Here are 8 crystals that contain lanthanum, and for each one we've got the transverse speed of sound, Poisson's ratio and formation energy, computed with PBEsol using Quantum ESPRESSO.

| crystal | transverse speed of sound (km/s) | Poisson's ratio | formation energy (eV/atom) |
|---|---|---|---|
| La2O3 (P-3m1) | 2.547 | 0.342 | -3.485 |
| LaYRu4Si4 (Cmmm) | 3.318 | 0.272 | -0.906 |
| LaAl3Pd2 (P6/mmm) | 2.969 | 0.285 | -0.843 |
| La4PSe3 (Pm-3m) | 2.554 | 0.279 | -1.944 |
| LiLaCdP2 (Pmmm) | 2.651 | 0.266 | -0.795 |
| LaAgF4 (R-3m) | 1.823 | 0.363 | -2.987 |
| La2O3 (R-3c) | 2.574 | 0.327 | -3.432 |
| NaLi2LaSb2 (P-3m1) | 2.608 | 0.184 | -0.845 |

The range of formation energy runs from -3.485 eV/atom for La2O3 (P-3m1) up to -0.795 eV/atom for LiLaCdP2. Formation energy and Poisson's ratio mostly pull in opposite directions in this table. LaAl3Pd2 and LaYRu4Si4 don't follow the trend. The formation energy of LaAl3Pd2 is -0.843 eV/atom, that of LaYRu4Si4 -0.906 eV/atom, yet LaAl3Pd2 has the higher Poisson's ratio: 0.285 against 0.272. If you only looked at formation energy, you'd call LaAl3Pd2 (-0.843 eV/atom) and NaLi2LaSb2 (-0.845 eV/atom) alike. Their Poisson's ratio of 0.285 and 0.184 says otherwise.